Calculations with PBE, run in VASP 6.6.1, supply the mean nearest-neighbour distance, formation energy and density of states near the Fermi level of the 7 crystals of three elements in the table. The formula alone determines the mean atomic mass, so this column is not a calculated result.

```
crystal   structure  mean atomic mass (u)  mean nearest-neighbour distance (Å)  formation energy (eV/atom)  DOS within 0.2 eV of the Fermi level (states/eV per atom)
Ta2GeC        P-4m2                   112                               2.1953                        0.28                                                        0.6
HfNiGe       P4/nmm                   103                               2.5651                       -0.69                                                        0.4
TiVW           Imma                    94                               2.7050                        0.01                                                        1.4
ZrW3N4         P3m1                    87                               1.9937                       -0.28                                                        0.6
VWN2         P4/mmm                    66                               2.1215                       -0.38                                                        0.7
Zn5NiCu4     P4/mmm                    64                               2.5842                       -0.12                                                        0.3
MgCuS2        P-4m2                    38                               2.3354                       -0.70                                                        0.8
```

Knowing the density of states near the Fermi level of a crystal here tells little about its mean atomic mass. Of all entries, TiVW shows the highest density of states near the Fermi level (1.4 states/eV per atom), while Zn5NiCu4 shows the lowest (0.3 states/eV per atom).